Comparing crystals that contain hydrogen by effective hole mass and minimum direct gap

Using LDA in GPAW, we calculated the effective hole mass and minimum direct gap of 8 crystals that contain hydrogen, and the results are collected in the table below. Each structure had first been relaxed with PBEsol, a separate method from that used for the calculations themselves. The mean atomic mass in the table is not a calculated result, but follows directly from each formula.

| crystal | hole mass (mₑ) | mean atomic mass (u) | minimum direct gap (eV) |
|---|---|---|---|
| Sr5As3H (P6_3/mcm) | 0.21 | 74 | 0.6 |
| SrHF (half-Heusler) | 5.02 | 36 | 4.4 |
| Na2PtH4 (I4/mmm) | 1.88 | 35 | 2.0 |
| Mg3H2Cl4 (I4/mmm) | 0.83 | 24 | 3.5 |
| CaHF (half-Heusler) | 2.14 | 20 | 4.8 |
| Li2PdH4 (I4/mmm) | 1.09 | 18 | 2.0 |
| MgHF (half-Heusler) | 0.82 | 15 | 3.9 |
| BeH2 (P3_121) | 5.24 | 4 | 7.0 |

A larger effective hole mass tends to go with a larger minimum direct gap in this table. The comparison of Na2PtH4 with MgHF goes against the trend. With 1.88 mₑ to 0.82 mₑ, Na2PtH4 has the larger effective hole mass, but with 2.0 eV to 3.9 eV, its minimum direct gap is the smaller of the two. BeH2 has the largest effective hole mass in the table, 5.24 mₑ, and Sr5As3H the smallest effective hole mass, 0.21 mₑ. The series MgHF 0.82 mₑ, CaHF 2.14 mₑ, SrHF 5.02 mₑ shows the effective hole mass increasing steadily as one element is swapped for the next one down its group.